### Density, band gap and volume per atom of crystals that contain caesium

This table holds density, band gap and volume per atom for 12 crystals that contain caesium, all calculated in VASP 6.6.1 at the r2SCAN level.

<table>
<tr><th>crystal</th><th>density (g/cm³)</th><th>band gap (eV)</th><th>volume per atom (Å³)</th></tr>
<tr><td>CsCl (rock salt)</td><td>3.254</td><td>5.5</td><td>43.0</td></tr>
<tr><td>CsCl (R-3m)</td><td>3.232</td><td>5.4</td><td>43.2</td></tr>
<tr><td>CsBr (rock salt)</td><td>3.601</td><td>4.9</td><td>49.1</td></tr>
<tr><td>CsPbCl3 (R-3m)</td><td>4.099</td><td>4.6</td><td>36.2</td></tr>
<tr><td>CsH (I4/mmm)</td><td>3.432</td><td>2.6</td><td>32.4</td></tr>
<tr><td>CsGeF3 (cubic perovskite)</td><td>4.795</td><td>2.1</td><td>18.2</td></tr>
<tr><td>CsC (CsCl type)</td><td>3.685</td><td>1.3</td><td>32.7</td></tr>
<tr><td>CsSnBr3 (cubic perovskite)</td><td>4.090</td><td>0.7</td><td>39.9</td></tr>
<tr><td>Cs3Al (Cu3Au type)</td><td>2.807</td><td>0.0</td><td>63.0</td></tr>
<tr><td>Cs3Cl2 (P-3m1)</td><td>3.533</td><td>0.0</td><td>44.1</td></tr>
<tr><td>CsAl2 (cubic Laves)</td><td>3.498</td><td>0.0</td><td>29.6</td></tr>
<tr><td>Cs4Zn (Pm-3m)</td><td>2.172</td><td>0.0</td><td>91.3</td></tr>
</table>

No clear link between band gap and density appears in these data. For the 4 crystals that contain chlorine, the mean band gap comes to 3.9 eV. The other crystals give 1.5 eV.